Using r2SCAN+D3(BJ)-ATM in the unnamed plane-wave code, we calculated the density, mean nearest-neighbour distance and band gap of 12 crystals that contain titanium, and the results are listed below. Unlike the other columns, the mean atomic mass comes straight from the formula rather than from the calculations.

| crystal | structure | mean atomic mass (u) | density (g/cm³) | mean nearest-neighbour distance (Å) | band gap (eV) |
|---|---|---|---|---|---|
| MgZrTiO5 | Cmc2_1 | 30.4 | 4.1 | 1.943 | 3.75 |
| Sr4TiSnO8 | C2/m | 46.1 | 5.4 | 2.108 | 3.68 |
| Ba2HfTiO6 | Amm2 | 59.7 | 7.2 | 2.125 | 3.26 |
| Ba4Zr3TiO12 | Im-3m | 53.1 | 6.2 | 2.221 | 3.11 |
| TiO2 | P2_1/c | 26.6 | 4.6 | 1.907 | 2.68 |
| BaCaTi2O6 | P4/mmm | 36.9 | 5.1 | 2.099 | 2.26 |
| TiSi3O8 | Cmmm | 21.7 | 4.3 | 1.786 | 2.23 |
| BaTiO3 | cubic perovskite | 46.6 | 6.1 | 2.158 | 2.19 |
| TiSiC2 | R3m | 25.0 | 3.6 | 1.925 | 1.55 |
| TiAu4 | I4/m | 167.1 | 16.5 | 2.801 | 0.00 |
| Ti6AlSiC4 | P-6m2 | 32.5 | 4.4 | 2.210 | 0.00 |
| ZrTiSi3Ge | C222 | 49.3 | 5.3 | 2.610 | 0.00 |

On the whole, mean atomic mass and mean nearest-neighbour distance go together here: where the mean atomic mass is higher, the mean nearest-neighbour distance is usually larger too. Exceptions exist. Take Sr4TiSnO8: its mean atomic mass, 46.1 u, is higher than that of Ti6AlSiC4, 32.5 u. Yet its mean nearest-neighbour distance, 2.108 Å, is smaller than that of Ti6AlSiC4, 2.210 Å. At the top end of the mean nearest-neighbour distance range sits TiAu4 with 2.801 Å, and at the bottom end sits TiSi3O8 with 1.786 Å.

These calculations do not tell us whether all of these crystals can actually be made, and some of them exist only on paper.